This table reports the band gap and density of 8 crystals that contain hydrogen, calculated with PBEsol using VASP 6.6.1.

<table>
<tr><th>crystal</th><th>structure</th><th>band gap (eV)</th><th>density (g/cm³)</th></tr>
<tr><td>TaH2</td><td>fluorite</td><td>0.000</td><td>13.371</td></tr>
<tr><td>AlGaAu6H12</td><td>R-3m</td><td>0.000</td><td>8.113</td></tr>
<tr><td>CoNiH2</td><td>P4/mmm</td><td>0.000</td><td>8.095</td></tr>
<tr><td>CdH2O2</td><td>Cm</td><td>1.568</td><td>4.955</td></tr>
<tr><td>Ti4H3F5</td><td>P-43m</td><td>0.000</td><td>4.206</td></tr>
<tr><td>NaCuH2O2</td><td>Pm</td><td>0.621</td><td>3.542</td></tr>
<tr><td>ZnGeH6</td><td>R-3</td><td>0.000</td><td>2.932</td></tr>
<tr><td>Li4SnH4</td><td>I4/m</td><td>0.000</td><td>2.691</td></tr>
</table>

No clear relation between the density and the band gap is apparent in this table.